### Calculated band gaps of crystals that contain indium

The table below lists the band gaps of 10 crystals that contain indium, calculated with r2SCAN in VASP. All calculations start from structures relaxed beforehand with PBE. The mean atomic mass in the table is not a calculated result but follows directly from the chemical formula.

| crystal | structure | band gap (eV) | mean atomic mass (u) |
|---|---|---|---|
| Mg2In2O5 | C2/m | 2.32 | 39.80 |
| Ga2In3P5 | I-4m2 | 1.16 | 63.88 |
| Y3Sc4InN8 | Pm | 0.89 | 42.09 |
| InCu7O4 | C2/m | 0.67 | 51.97 |
| AlIn3Sb4 | R3m | 0.21 | 107.31 |
| InNi2Sb | P-6m2 | 0.00 | 88.49 |
| AlIn2As2N | P3m1 | 0.00 | 70.08 |
| GaIn | I-4m2 | 0.00 | 92.27 |
| GaInSbN | Cm | 0.00 | 80.08 |
| InHgO | Cmme | 0.00 | 110.47 |

The 3 crystals that contain oxygen have a mean band gap of 1.00 eV, while the others average 0.32 eV. The table shows a tendency for the band gap to be smaller in crystals whose mean atomic mass is higher. AlIn3Sb4 and AlIn2As2N run against this tendency. AlIn3Sb4 has the higher mean atomic mass of the two (107.31 u and 70.08 u), while its band gap is larger (0.21 eV and 0.00 eV).